# How crystals that contain yttrium compare in density and mean nearest-neighbour distance

What follows are the calculated density and mean nearest-neighbour distance of 17 crystals that contain yttrium. The method was LDA, and the program was GPAW. No calculation was needed for the mean atomic mass. The chemical formula fixes it.

| crystal | structure | density (g/cm³) | mean atomic mass (u) | mean nearest-neighbour distance (Å) |
|---|---|---|---|---|
| KYAl8 | C2/m | 2.810 | 34.39 | 2.696 |
| YAl3 | Cu3Au type | 3.845 | 42.46 | 2.960 |
| Y2O3 | P6/mmm | 4.266 | 45.16 | 2.251 |
| YSi2 | P6/mmm | 4.424 | 48.36 | 2.563 |
| LiYSe2 | R-3m | 4.902 | 63.45 | 2.769 |
| YScAlN3 | P3m1 | 5.138 | 33.81 | 2.189 |
| Y3GaN4 | P-4m2 | 5.197 | 49.06 | 2.146 |
| Y2MnNiO6 | P-3m1 | 5.539 | 38.74 | 1.925 |
| YInAg2Te4 | I-4 | 5.871 | 116.23 | 2.745 |
| LuY2ScO6 | P-6m2 | 6.115 | 49.37 | 2.105 |
| YNiC2 | Amm2 | 6.204 | 42.91 | 1.802 |
| Y3Ga3In2 | P-6m2 | 6.407 | 88.19 | 3.035 |
| YRu2Si2 | I4/mmm | 7.234 | 69.44 | 2.499 |
| Y3PbC | Pm-3m | 7.273 | 97.19 | 2.602 |
| LuYN2 | P4/mmm | 9.118 | 72.97 | 2.368 |
| YNiBi | half-Heusler | 9.403 | 118.86 | 2.735 |
| YPtSb | half-Heusler | 9.947 | 135.25 | 2.802 |

In most cases, the crystals with the higher density also show the higher mean atomic mass. YNiC2 and LiYSe2 break the pattern. The density of YNiC2, 6.204 g/cm³, is higher than the 4.902 g/cm³ of LiYSe2. Even so, its mean atomic mass is lower: 42.91 u against 63.45 u. Why is LiYSe2 less dense than YNiC2 despite its heavier atoms? The answer lies in volume. An atom of LiYSe2 takes up 21.49 Å³ on average. An atom of YNiC2 takes up 11.48 Å³, and that difference outweighs the mass. The tendency also breaks down for Y2MnNiO6 and YSi2. With 5.539 g/cm³, Y2MnNiO6 has a higher density than YSi2, which has 4.424 g/cm³. Even so, the mean atomic mass of Y2MnNiO6 is lower, at 38.74 u versus 48.36 u. Heavier atoms alone do not make a crystal dense. In YSi2, each atom claims 18.15 Å³, against 11.62 Å³ in Y2MnNiO6. That extra space leaves YSi2 with the lower density. Density is mean atomic mass over volume per atom, and here the volume wins. The mean density comes to 3.931 g/cm³ for the 3 crystals that contain aluminium. It comes to 6.564 g/cm³ for all the others. At the top of the density scale sits YPtSb, with 9.947 g/cm³. At the bottom sits KYAl8, with 2.810 g/cm³.